The mean nearest-neighbour distance, electron affinity and band gap of films with (11-20) faces that contain arsenic, as calculated

Below are the mean nearest-neighbour distance, electron affinity and band gap of 13 films with (11-20) faces that contain arsenic, all calculated with r2SCAN in VASP.

```
crystal,crystal structure,film,mean nearest-neighbour distance (Å),electron affinity (eV),band gap (eV)
CsAsF6(11-20),R-3,3.7 Å,1.9106,2.7,6.767
Al2GaAs3(11-20),P3m1,4.0 Å,2.3853,3.6,2.168
Ga2BAs3(11-20),P3m1,3.9 Å,2.1881,3.7,1.940
MgCdAsCl(11-20),P3m1,4.4 Å,2.4638,3.9,1.687
Ga5Sb2As2P(11-20),R3m,4.1 Å,2.4308,3.7,1.585
InAs(11-20),wurtzite,6.4 Å,2.6270,4.1,1.333
Ga2SbAs(11-20),P3m1,8.3 Å,2.4817,3.8,1.323
GaAlAs2(11-20),R3m,12.2 Å,2.4370,4.1,1.282
GaIn4As5(11-20),R3m,8.5 Å,2.5699,3.9,1.218
Ga3AlAs4(11-20),P3m1,6.0 Å,2.4306,4.4,1.177
AlGaSbAs(11-20),R3m,8.3 Å,2.4910,4.0,1.126
In2AsP(11-20),R3m,6.3 Å,2.5615,4.4,0.827
PdAs2O6(11-20),P-31m,7.3 Å,1.8162,6.4,0.376
```

On the whole, the electron affinity falls as the band gap rises in this table. InAs(11-20) doesn't follow this. Its band gap is larger than that of GaIn4As5(11-20) (1.333 eV against 1.218 eV), yet its electron affinity, 4.1 eV, is larger than the 3.9 eV of GaIn4As5(11-20). Looking at band gap, CsAsF6(11-20) comes out highest at 6.767 eV and PdAs2O6(11-20) lowest at 0.376 eV.